## Table of volume per atom and maximum zone-centre phonon frequency without LO shift for crystals with the rock-salt structure

For 11 crystals with the rock-salt structure, the volume per atom and maximum zone-centre phonon frequency without LO shift were calculated with r2SCAN, using the unnamed code, and are collected in the following table.

| crystal | volume per atom (Å³) | max. phonon at Γ, no LO shift (cm⁻¹) |
|---|---|---|
| TlCl | 33.326 | 74.82 |
| LaSb | 35.325 | 116.83 |
| HgS | 21.021 | 125.74 |
| YbSe | 24.683 | 148.23 |
| ThTe | 31.562 | 148.77 |
| SiPb | 24.576 | 175.15 |
| YbS | 21.457 | 227.87 |
| ZrS | 17.823 | 242.15 |
| VN | 8.604 | 383.80 |
| ZrN | 12.058 | 487.15 |
| TaB | 12.035 | 589.81 |

Where the maximum zone-centre phonon frequency without LO shift is higher, the volume per atom is mostly smaller. An exception is seen with ThTe and HgS: ThTe has the higher maximum zone-centre phonon frequency without LO shift (148.77 cm⁻¹ against 125.74 cm⁻¹), yet its volume per atom (31.562 Å³) is larger than that of HgS (21.021 Å³). The maximum zone-centre phonon frequency without LO shift is highest for TaB (589.81 cm⁻¹) and lowest for TlCl (74.82 cm⁻¹).